# Computed defect formation energy, maximum shift of a host atom and outward shift of the neighbours for point defects in crystals that contain sulfur

I computed the defect formation energy, maximum shift of a host atom and outward shift of the neighbours for 12 point defects in crystals that contain sulfur with SevenNet-0, using SevenNet 0.13.0, and collect the results in the following table.

```
crystal     crystal structure                                                                                          defect  defect formation energy (eV)  max. shift of a host atom (Å)  mean outward shift of neighbours (Å)
ZrHf2Te2S4                  –                                                             Hf vacancy, sheet, cell of 35 atoms                          4.83                           0.85                                   0.3
NbS2                        –                                                              S vacancy, sheet, cell of 35 atoms                          2.10                           0.48                                   0.3
Zn2Cd2SeS3               P3m1                                               Cd-on-Zn antisite (site 3 of 4), cell of 48 atoms                          0.20                           0.17                                   0.2
Zn2SeS                  P-4m2                                                              Se-on-S antisite, cell of 32 atoms                          0.17                           0.08                                   0.1
MgZnCd2S4                P3m1                                                                    Zn vacancy, cell of 31 atoms                          3.47                           0.10                                   0.1
TaTeS                   F-43m                                                                     S vacancy, cell of 23 atoms                          2.81                           0.11                                   0.0
Zn3Cd2Se4S                R3m                                                      Zn vacancy (site 1 of 3), cell of 29 atoms                          2.73                           0.27                                  −0.1
ZnS                  wurtzite                                                                     S vacancy, cell of 35 atoms                          2.44                           0.83                                  −0.1
Cr2CdS4                spinel                                                             Cr-on-Cd antisite, cell of 28 atoms                          0.26                           0.15                                  −0.1
CdS                  wurtzite                           S vacancy, −1.6% biaxial strain in the (0001) plane, cell of 35 atoms                          1.21                           0.48                                  −0.2
Zn6Cd2SeS7               P3m1                                             Cd vacancy (next to 3 S and 1 Se), cell of 47 atoms                          2.60                           0.31                                  −0.3
CdHgS2                     Cm  S vacancy (next to 1 Cd and 3 Hg), −2.4% biaxial strain in the (10-10) plane, cell of 31 atoms                          0.94                           0.78                                  −0.3
```

The maximum shift of a host atom is largest for the Hf vacancy in ZrHf2Te2S4, with 0.85 Å, and smallest for the Se-on-S antisite in Zn2SeS, with 0.08 Å. I looked for a connection between the defect formation energy and the maximum shift of a host atom but see none that is clear.

Each defect is neutral, and any atom added or removed is exchanged with its pure element.